Point defects in crystals that contain tin: change in volume per atom and substitution energy

The table below lists the change in volume per atom and substitution energy of 19 point defects in crystals that contain tin, all calculated with r2SCAN+rVV10 in the unnamed plane-wave code.

```json
[
  {"crystal": "Si5Sn", "crystal structure": "P3m1", "defect": "Mg-doped, cell of 24 atoms", "change in volume (%)": 2.07, "substitution energy (eV)": 1.5},
  {"crystal": "MgZnGeSnO6", "crystal structure": "R3", "defect": "Cd-doped, cell of 40 atoms", "change in volume (%)": 2.03, "substitution energy (eV)": 0.9},
  {"crystal": "CuSn", "crystal structure": "NiAs type", "defect": "Ag-doped, cell of 32 atoms", "change in volume (%)": 1.54, "substitution energy (eV)": 0.4},
  {"crystal": "CdCu2SnTe2Se2", "crystal structure": "Fmm2", "defect": "Ag-doped, cell of 32 atoms", "change in volume (%)": 1.47, "substitution energy (eV)": 0.2},
  {"crystal": "GeSn3O8", "crystal structure": "C2/m", "defect": "Sb-doped, cell of 48 atoms", "change in volume (%)": 0.95, "substitution energy (eV)": 1.9},
  {"crystal": "CoSn2", "crystal structure": "I4/mcm", "defect": "Pb-doped, cell of 24 atoms", "change in volume (%)": 0.89, "substitution energy (eV)": 0.6},
  {"crystal": "Ge3SnSe3S", "crystal structure": "Pm", "defect": "Bi-doped, cell of 32 atoms", "change in volume (%)": 0.84, "substitution energy (eV)": 0.6},
  {"crystal": "GeSn6C5", "crystal structure": "P3m1", "defect": "N-doped, cell of 36 atoms", "change in volume (%)": 0.27, "substitution energy (eV)": -0.3},
  {"crystal": "Zr2AuIrSn2", "crystal structure": "R3m", "defect": "Ru-doped, cell of 24 atoms", "change in volume (%)": 0.04, "substitution energy (eV)": 1.5},
  {"crystal": "MnSnO3", "crystal structure": "R-3", "defect": "Nb-doped, cell of 40 atoms", "change in volume (%)": -0.10, "substitution energy (eV)": -2.1},
  {"crystal": "SnO", "crystal structure": "P4/nmm", "defect": "Tl-doped, cell of 32 atoms", "change in volume (%)": -0.33, "substitution energy (eV)": 0.5},
  {"crystal": "AuSn", "crystal structure": "NiAs type", "defect": "Li-doped, cell of 32 atoms", "change in volume (%)": -0.69, "substitution energy (eV)": -0.5},
  {"crystal": "CaLiSn", "crystal structure": "P-6m2", "defect": "Zn-doped, cell of 36 atoms", "change in volume (%)": -0.72, "substitution energy (eV)": 0.0},
  {"crystal": "Ir5Sn7", "crystal structure": "I4mm", "defect": "Co-doped, cell of 36 atoms", "change in volume (%)": -0.96, "substitution energy (eV)": 0.8},
  {"crystal": "Cu2ZnSnSe4", "crystal structure": "I-42m", "defect": "Li-doped, cell of 32 atoms", "change in volume (%)": -1.75, "substitution energy (eV)": 0.0},
  {"crystal": "Cd2SnO4", "crystal structure": "Pbam", "defect": "Ge-doped, cell of 28 atoms", "change in volume (%)": -2.34, "substitution energy (eV)": 0.4},
  {"crystal": "SnSe2", "crystal structure": "CdI2 type", "defect": "Si-doped, cell of 27 atoms", "change in volume (%)": -2.51, "substitution energy (eV)": 2.6},
  {"crystal": "SnS2", "crystal structure": "P6_3mc", "defect": "Zn-doped, cell of 24 atoms", "change in volume (%)": -3.29, "substitution energy (eV)": 2.2},
  {"crystal": "Cu2ZnSnS4", "crystal structure": "I-42m", "defect": "Be-doped, cell of 32 atoms", "change in volume (%)": -3.40, "substitution energy (eV)": -0.5}
]
```

- The change in volume per atom ranges from −3.40 % for Be-doped Cu2ZnSnS4 up to 2.07 % for Mg-doped Si5Sn.
- For these crystals, the change in volume per atom and the substitution energy do not appear to be related in any clear way.
- The mean change in volume per atom is −1.95 % for the 3 crystals that contain sulfur, and −0.01 % for those that do not.

The defects are neutral, and their energies are for atoms exchanged with the pure elements.